Using VASP with PBE, we computed the mean nearest-neighbour distance and band gap of 14 films that contain oxygen. The table summarizes the results.

| crystal | crystal structure | film | mean nearest-neighbour distance (Å) | band gap (eV) |
|---|---|---|---|---|
| RhIrO4(010) | Cmmm | 6.4 Å | 1.969 | 0.000 |
| VO2(001) | P4_2/mnm | 7.1 Å | 1.836 | 0.000 |
| CoPtSeO(11-20) | R3m | 7.9 Å | 2.032 | 0.000 |
| NbO2(110) | I4_1/a | 3.4 Å | 1.938 | 0.000 |
| IrWO4(010) | Cmmm | 13.5 Å | 1.975 | 0.000 |
| TeO3(11-20) | R-3c | 12.6 Å | 1.922 | 0.178 |
| BaAgO2(001) | Cmcm | 8.7 Å | 2.204 | 0.903 |
| CdSnO3(001) | C2/m | 14.4 Å | 2.083 | 0.904 |
| Nb2O5(010) | Pmmn | 19.5 Å | 1.865 | 1.290 |
| ZrSO(100) | P4/nmm | 9.0 Å | 2.303 | 1.597 |
| Mg3CdO4(010) | Cm | 5.1 Å | 1.962 | 1.913 |
| MgO(110) | zinc blende | 6.5 Å | 1.923 | 2.818 |
| SrCO3(110) | Pnma | 11.2 Å | 1.531 | 3.450 |
| BaSrZrHfO6(100) | I-4 | 5.9 Å | 2.112 | 3.505 |

Compare SrCO3(110) and BaSrZrHfO6(100). Their band gaps are close, 3.450 eV and 3.505 eV, yet their mean nearest-neighbour distances are 1.531 Å and 2.112 Å. In this table, band gap and mean nearest-neighbour distance show no clear relation.